Films that contain sodium: minimum direct gap, electron affinity and ionisation energy

For 6 films that contain sodium, we calculated the minimum direct gap, electron affinity and ionisation energy with HSE03 as implemented in VASP. The geometries come from an earlier relaxation with PBE.

```
crystal         crystal structure                     film  minimum direct gap (eV)  electron affinity (eV)  ionisation energy (eV)
NaLi2Bi(0001)                   –   8 Å, Na at the surface                     0.35                   1.774                   2.128
Na3P(0001)               P6_3/mmc                   17.7 Å                     0.86                   2.063                   2.918
Na2Li4Te3(111)                  –  11 Å, Na at the surface                     2.00                   1.164                   3.163
NaMgAs(001)                P4/nmm                    7.2 Å                     1.49                   1.756                   3.239
NaBiS2(100)                  Fdd2                    8.1 Å                     2.44                   2.954                   5.257
Na2BrCl(11-20)               R-3m                   10.4 Å                     4.75                   2.002                   6.757
```

Na2BrCl(11-20) shows the highest ionisation energy, 6.757 eV. At the other end, NaLi2Bi(0001) has the lowest ionisation energy, 2.128 eV. Crystals with a higher ionisation energy tend to have a larger minimum direct gap as well. The tendency does not hold for NaMgAs(001) and Na2Li4Te3(111). Although NaMgAs(001) has a higher ionisation energy, 3.239 eV compared with 3.163 eV, its minimum direct gap of 1.49 eV is smaller than the 2.00 eV of Na2Li4Te3(111).